**Films with (11-20) faces: surface energy, density of states near the Fermi level and band gap**

Values of surface energy, density of states near the Fermi level and band gap are given for 10 films with (11-20) faces. All were calculated with PBE in the unnamed plane-wave code.

| crystal | crystal structure | film | surface energy (J/m²) | DOS within 0.2 eV of the Fermi level (states/eV per atom) | band gap (eV) |
|---|---|---|---|---|---|
| LaY(11-20) | R3m | 3.7 Å | 0.985 | 2.72 | 0.0 |
| FePd(11-20) | R-3m | 9.5 Å | 1.657 | 0.94 | 0.0 |
| CoNiAs2(11-20) | P-3m1 | 5.4 Å | 1.133 | 0.79 | 0.0 |
| Nb3CN2(11-20) | P-6m2 | 7.5 Å | 2.727 | 0.63 | 0.0 |
| Nb2CN(11-20) | R-3m | 6.3 Å | 2.603 | 0.57 | 0.0 |
| Al4CuIr(11-20) | R-3m | 6.2 Å | 1.373 | 0.52 | 0.0 |
| MoSiC2(11-20) | P6_3mc | 7.8 Å | 1.816 | 0.50 | 0.0 |
| ZrTaN2(11-20) | P-6m2 | 6.1 Å | 2.241 | 0.47 | 0.0 |
| Si2GeC(11-20) | P3m1 | 5.2 Å | 0.560 | 0.46 | 0.0 |
| NaCu4Sb2(11-20) | R-3m | 4.3 Å | 0.651 | 0.36 | 0.0 |

The highest surface energy in the table belongs to Nb3CN2(11-20) (2.727 J/m²), the lowest surface energy to Si2GeC(11-20) (0.560 J/m²). Sorting the entries by surface energy does not bring the density of states near the Fermi level into any clear order. Among the 3 crystals that contain nitrogen, the surface energy averages 2.524 J/m². The other crystals average 1.168 J/m².